### Calculated mean nearest-neighbour distance, density and minimum direct gap for a set of crystals of space group P4/nmm

For 11 crystals of space group P4/nmm, mean nearest-neighbour distance, density and minimum direct gap were calculated with WC in SIESTA 5.4.2 and are tabulated below.

| crystal | mean nearest-neighbour distance (Å) | density (g/cm³) | minimum direct gap (eV) |
|---|---|---|---|
| BaBrF | 2.867 | 5.43 | 5.130 |
| LaClO | 2.620 | 5.53 | 4.021 |
| LaIO | 2.743 | 6.11 | 3.194 |
| LiBeAs | 2.427 | 3.53 | 1.426 |
| SrCdPF | 2.578 | 5.33 | 1.376 |
| YN | 2.285 | 5.65 | 1.334 |
| BaCdPF | 2.651 | 5.79 | 1.085 |
| RbNaO | 2.347 | 3.10 | 0.995 |
| NaMgAs | 2.790 | 2.93 | 0.980 |
| ZrSO | 2.363 | 5.69 | 0.608 |
| SrAgOF | 2.459 | 6.29 | 0.380 |

Density and minimum direct gap show no clear relation in this table. The density ranges from 2.93 g/cm³ for NaMgAs to 6.29 g/cm³ for SrAgOF.